## Crystals of two elements: elastic constant C33 and volume per atom

What follows is a table of elastic constant C33 and volume per atom for 9 crystals of two elements, all of it calculated with HISS in the unnamed plane-wave code.

```
crystal	C33 (GPa)	volume per atom (Å³)
Y2C (R-3m)	130.1	23.1
MgS (wurtzite)	89.3	22.5
Lu2C (R-3m)	153.5	20.9
ZnS (wurtzite)	156.9	19.6
ScCu (CsCl type)	164.8	17.4
NbAu3 (P4/mmm)	213.3	17.3
TaPd (P4/nmm)	304.3	16.2
Pt3Re (I4/mmm)	502.3	14.6
V2W (I4/mmm)	296.1	13.8
```

As a rule of thumb, the volume per atom and the elastic constant C33 pull in opposite directions here: where the volume per atom is larger, the elastic constant C33 tends to be lower. Y2C and MgS break the pattern. With 23.1 Å³, Y2C has the larger volume per atom (against 22.5 Å³ for MgS), while its elastic constant C33 of 130.1 GPa is higher than the 89.3 GPa of MgS. Pt3Re has the highest elastic constant C33 here (502.3 GPa), while MgS sits at the other end with 89.3 GPa.